## Ionisation energy, electron affinity and mean nearest-neighbour distance in films that contain cadmium, computed values

Each row is one of 9 films that contain cadmium. The columns give the ionisation energy, electron affinity and mean nearest-neighbour distance. These are calculated values (PBEsol, VASP).

| crystal | crystal structure | film | ionisation energy (eV) | electron affinity (eV) | mean nearest-neighbour distance (Å) |
|---|---|---|---|---|---|
| Cd2PI(11-20) | R3m | 4.3 Å | 5.699 | 3.462 | 2.54 |
| MgZn3CdS5(11-20) | R3m | 5.8 Å | 6.073 | 3.596 | 2.30 |
| CdPbS2(100) | Pmn2_1 | 3.9 Å | 5.227 | 3.867 | 2.55 |
| ZnCdO2(11-20) | – | 8 Å, Cd at the surface | 5.791 | 5.043 | 1.98 |
| Cd3Hg3TeSe2S3(10-10) | P31m | 12.8 Å | 5.531 | 4.786 | 2.54 |
| Cd2SeS(11-20) | P3m1 | 8.4 Å | 5.982 | 4.266 | 2.51 |
| MgCdS2(11-20) | R3m | 6.1 Å | 6.075 | 3.680 | 2.41 |
| ZnCdSeS(11-20) | R3m | 4.1 Å | 5.902 | 3.666 | 2.33 |
| ZnCdTeSe(11-20) | P3m1 | 6.4 Å | 5.575 | 3.753 | 2.52 |

Of all crystals in the table, CdPbS2(100) has the largest mean nearest-neighbour distance (2.55 Å). ZnCdO2(11-20) has the smallest mean nearest-neighbour distance (1.98 Å). As a rule, a higher ionisation energy comes with a smaller mean nearest-neighbour distance. There may be exceptions. Not all crystals follow it. MgCdS2(11-20) has a higher ionisation energy than ZnCdO2(11-20), 6.075 eV versus 5.791 eV. Its mean nearest-neighbour distance, however, is larger: 2.41 Å versus 1.98 Å.